# Computed values of maximum zone-centre phonon frequency without LO shift, elastic constant C33 and lattice parameter a for crystals of space group R3m

The table below lists the maximum zone-centre phonon frequency without LO shift, elastic constant C33 and lattice parameter a of 17 crystals of space group R3m, all of which were calculated with PET-MAD-S 1.6+D3(BJ) in UPET.

```
crystal     max. phonon at Γ, no LO shift (cm⁻¹)  C33 (GPa)  a (Å)
In2TeSe                                   217.56       37.2  4.158
AlGa3TlAs5                                370.75      129.1  4.064
BiAsTeSe2                                 212.95       42.9  4.054
ZnAlPS                                    462.34      155.3  3.829
Cd7Se3S4                                  297.79       86.3  4.211
B7Sb4P3                                   790.28      329.5  3.486
In2SbP                                    322.79      102.2  4.360
SnPbSbP                                   359.51       25.6  4.244
Zn3Be2SeS4                                653.47      171.7  3.680
SnPbBiP                                   351.15       20.2  4.314
AlBiTeSe2                                 305.88       30.2  3.992
Mg2Zn3SeS4                                413.18      117.7  3.908
Zn2CdHgS4                                 339.17      124.8  3.951
Y2ScInN4                                  621.11      342.0  3.353
SnPbP2                                    372.37       25.3  3.997
AlGaSbAs                                  333.81      124.2  4.150
SnPbAsP                                   369.55       25.3  4.076
```

Crystals with a higher elastic constant C33 tend to have a smaller lattice parameter a, although this is a general tendency and not a strict rule. An example that breaks the trend is In2SbP, whose elastic constant C33 of 102.2 GPa is higher than the 25.3 GPa of SnPbP2, but whose lattice parameter a of 4.360 Å is larger than the 3.997 Å of SnPbP2.